This table records the transverse speed of sound and elastic constant C12 calculated for 15 crystals that contain silver. UPET was used with PET-OMAD-S throughout.

| crystal | structure | transverse speed of sound (km/s) | C12 (GPa) |
|---|---|---|---|
| AgW2O6 | Fm-3m | 3.54 | 84.17 |
| ZnCuAgSiS4 | I-4 | 2.54 | 67.11 |
| Al2CuAg | P-6m2 | 2.27 | 81.60 |
| GaAg2BS4 | I-4 | 2.14 | 73.12 |
| TiAg | P4/nmm | 2.03 | 48.06 |
| CuAg | R-3m | 2.03 | 104.02 |
| In3AgAs2Se2 | P-4m2 | 1.84 | 29.48 |
| Sc2CuAgS4 | I-42m | 1.81 | 70.91 |
| GaAg2BSe4 | I-4 | 1.70 | 59.77 |
| AgSbTe2 | R-3m | 1.70 | 37.31 |
| Ag3Hg | Cu3Au type | 1.67 | 95.88 |
| AgSe3 | Im-3m | 1.66 | 40.12 |
| Ag2Sb | R-3m | 1.51 | 70.48 |
| Ag3Sn | Cu3Au type | 1.51 | 98.08 |
| AgHF2 | R-3m | 0.93 | 43.69 |

In this set of crystals, the transverse speed of sound gave no clear indication of the elastic constant C12. Ag3Hg and AgSe3 had nearly the same transverse speed of sound, 1.67 km/s and 1.66 km/s, but clearly different elastic constants C12, 95.88 GPa and 40.12 GPa. The 3 crystals that contain selenium had a mean elastic constant C12 of 43.12 GPa, the others one of 72.87 GPa.